This table gathers calculated values of the formation energy, volume per atom and density of states near the Fermi level for 6 crystals of space group Cm. All of them come from r2SCAN calculations run in VASP.

```
crystal	formation energy (eV/atom)	volume per atom (Å³)	DOS within 0.2 eV of the Fermi level (states/eV per atom)
SiGe4Sn5	0.070	28.26	0.033
AlB3AsN3	-0.611	10.46	0.059
Si4Ge4SnC	0.203	19.81	0.071
Au3SiSn3	-0.025	22.66	0.333
Ni3SiSn3	-0.164	16.40	0.371
TiAl4Co2	-0.324	13.29	0.553
```

Comparing the columns shows that a higher formation energy mostly accompanies a larger volume per atom, even if the pattern has exceptions. The tendency does not hold for SiGe4Sn5 and Si4Ge4SnC. Here the crystal with the larger volume per atom is SiGe4Sn5 (28.26 Å³ against 19.81 Å³), but the formation energy of SiGe4Sn5 (0.070 eV/atom) is lower than that of Si4Ge4SnC (0.203 eV/atom).